# Computed defect formation energy and maximum gap near the Fermi level for selenium interstitials in crystals that contain sulfur

We calculate the defect formation energy and maximum gap near the Fermi level of 7 selenium interstitials in crystals that contain sulfur with PBE, using VASP 6.6.1, and collect the results in the table below.

| crystal | crystal structure | defect | defect formation energy (eV) | max. gap near the Fermi level (eV) |
|---|---|---|---|---|
| Zn6SeS5 | P3m1 | Se interstitial, cell of 37 atoms | 2.7 | 0.925 |
| Zn5Se2S3 | R3m | Se interstitial, cell of 31 atoms | 2.4 | 1.352 |
| MgZn3Se2S2 | P3m1 | Se interstitial, cell of 33 atoms | 2.0 | 1.475 |
| Zn4TeSe2S | P3m1 | Se interstitial, cell of 33 atoms | 1.9 | 0.538 |
| Zn3Cd2SeS4 | R3m | Se interstitial, cell of 41 atoms | 1.9 | 0.698 |
| Zn2Cd4Se3S3 | P3m1 | Se interstitial, cell of 37 atoms | 1.5 | 0.325 |
| Cd3TeSeS | P3m1 | Se interstitial, cell of 25 atoms | 1.3 | 0.237 |

In most cases, the crystal with the larger maximum gap near the Fermi level also has the higher defect formation energy. The tendency does not hold for the Se interstitial in MgZn3Se2S2 and the Se interstitial in Zn6SeS5. With a maximum gap near the Fermi level of 1.475 eV, the Se interstitial in MgZn3Se2S2 exceeds the Se interstitial in Zn6SeS5 (0.925 eV) in this respect, but its defect formation energy of 2.0 eV is lower than that of the Se interstitial in Zn6SeS5, which is 2.7 eV. Of all crystals listed, the Se interstitial in MgZn3Se2S2 shows the largest maximum gap near the Fermi level, at 1.475 eV, while the Se interstitial in Cd3TeSeS shows the smallest, at 0.237 eV. The mean maximum gap near the Fermi level is 0.420 eV among the 3 crystals that contain cadmium and 1.073 eV among the others. The energies given here are for neutral defects, with the pure elements as the source and sink of atoms.